# Calculated density and volume per atom for crystals of space group I4/mmm

Take 13 crystals of space group I4/mmm. Their density and volume per atom were worked out with PBE in VASP, and that is what the table shows. We didn't calculate the mean atomic mass. You can read it off the chemical formula.

```json
[
  {"crystal": "W2Sn", "density (g/cm³)": 15.29, "volume per atom (Å³)": 17.6, "mean atomic mass (u)": 162},
  {"crystal": "Lu", "density (g/cm³)": 10.07, "volume per atom (Å³)": 28.8, "mean atomic mass (u)": 175},
  {"crystal": "TlSn2", "density (g/cm³)": 8.39, "volume per atom (Å³)": 29.1, "mean atomic mass (u)": 147},
  {"crystal": "Ho2O", "density (g/cm³)": 7.80, "volume per atom (Å³)": 24.5, "mean atomic mass (u)": 115},
  {"crystal": "Cd4O3", "density (g/cm³)": 7.61, "volume per atom (Å³)": 15.5, "mean atomic mass (u)": 71},
  {"crystal": "La2S", "density (g/cm³)": 5.85, "volume per atom (Å³)": 29.3, "mean atomic mass (u)": 103},
  {"crystal": "NaSe3", "density (g/cm³)": 4.97, "volume per atom (Å³)": 21.7, "mean atomic mass (u)": 65},
  {"crystal": "Zr2H3", "density (g/cm³)": 4.60, "volume per atom (Å³)": 13.4, "mean atomic mass (u)": 37},
  {"crystal": "BBr2", "density (g/cm³)": 3.71, "volume per atom (Å³)": 25.5, "mean atomic mass (u)": 57},
  {"crystal": "Sr3Ga", "density (g/cm³)": 3.58, "volume per atom (Å³)": 38.5, "mean atomic mass (u)": 83},
  {"crystal": "SiC3", "density (g/cm³)": 2.87, "volume per atom (Å³)": 9.3, "mean atomic mass (u)": 16},
  {"crystal": "SiB5", "density (g/cm³)": 2.55, "volume per atom (Å³)": 8.9, "mean atomic mass (u)": 14},
  {"crystal": "Mg2C", "density (g/cm³)": 1.84, "volume per atom (Å³)": 18.2, "mean atomic mass (u)": 20}
]
```

If you run down the column, W2Sn has the highest density at 15.29 g/cm³, and Mg2C has the lowest at 1.84 g/cm³. The density and the mean atomic mass go the same way on the whole, in that the higher the one, the higher the other, as a rule rather than without fail. Compare NaSe3 with Sr3Ga. The density is higher for NaSe3 (4.97 g/cm³ against 3.58 g/cm³), but the mean atomic mass of NaSe3 is lower (65 u against 83 u). The volume per atom explains it: 38.5 Å³ for Sr3Ga against 21.7 Å³ for NaSe3. That outweighs the heavier atoms of Sr3Ga, so Sr3Ga ends up less dense.

PBE usually gives volumes slightly larger than measured, and so densities that are slightly too low.